## Crystals that contain antimony: bulk modulus and transverse speed of sound

We calculated the bulk modulus and transverse speed of sound of 11 crystals that contain antimony with PBE, using VASP. The results are summarized in the table.

```
crystal     structure  bulk modulus (GPa)  transverse speed of sound (km/s)
Bi3Sb5            R3m                33.5                             1.642
K2Ca2SbAs        P4mm                20.0                             1.950
AlGaIn2Sb4        R3m                40.9                             2.114
AlGaIn2Sb4      P-4m2                41.1                             2.119
K2BiSbO6           R3                56.9                             2.327
Al3SbPN          P3m1                70.1                             2.586
RhSb3            Im-3                88.8                             2.626
AlGa3Sb2P2       Amm2                58.9                             2.869
Al2BSb2As        P3m1                63.1                             2.959
TaAg2SbO6         R-3               173.5                             3.122
GaBSbAs           R3m                74.2                             3.184
```

In most cases, a crystal whose bulk modulus is higher also has a higher transverse speed of sound. Compare Al3SbPN with AlGa3Sb2P2: the bulk modulus is 70.1 GPa for Al3SbPN and 58.9 GPa for AlGa3Sb2P2, so Al3SbPN has the higher bulk modulus. Its transverse speed of sound, however, is lower, 2.586 km/s against 2.869 km/s. The highest transverse speed of sound in the table belongs to GaBSbAs, at 3.184 km/s, and the lowest to Bi3Sb5, at 1.642 km/s.